# Point defects in crystals that contain sulfur: distance to the site's neighbours and change in volume per atom

This table holds calculated values for 15 point defects in crystals that contain sulfur. It gives their distance to the site's neighbours and change in volume per atom. r2SCAN+SOC in the unnamed code was used.

```
crystal,crystal structure,defect,mean distance to neighbours (Å),change in volume (%)
NbTl3S4,I-43m,16.7% Hg,2.9334,-2.993
NaLuS2,R-3m,"Cd-doped, cell of 28 atoms",2.8469,-0.311
InS,Pnnm,6.25% Te,2.8336,0.901
PaSO,half-Heusler,"As-doped, cell of 24 atoms",2.7472,2.278
ScS,rock salt,"Se-doped, cell of 32 atoms",2.7187,0.976
CdS,zinc blende,"Sc-doped, cell of 32 atoms",2.4674,0.970
TiS,NiAs type,"V-doped, cell of 36 atoms",2.4501,-0.582
BeAg2SiS4,I-4,"In-doped, cell of 40 atoms",2.4435,2.107
CuSbS2,Pnma,"Si-doped, cell of 32 atoms",2.4326,-0.299
Ir3S8,R-3,"Se-doped, cell of 33 atoms",2.4188,1.064
CuInS2,P-4m2,10% Zn,2.3475,-1.350
PtS,P4_2/mmc,"Pd-doped, cell of 32 atoms",2.3337,0.074
NbCu3S4,P-43m,"Ta-doped, cell of 32 atoms",2.3053,0.132
NbS,NiAs type,"N-doped, cell of 36 atoms",2.2929,-1.105
Cu2S,Cmcm,"P-doped, cell of 24 atoms",2.2193,-0.138
```

In this table, the distance to the site's neighbours does not follow the change in volume per atom in any clear way.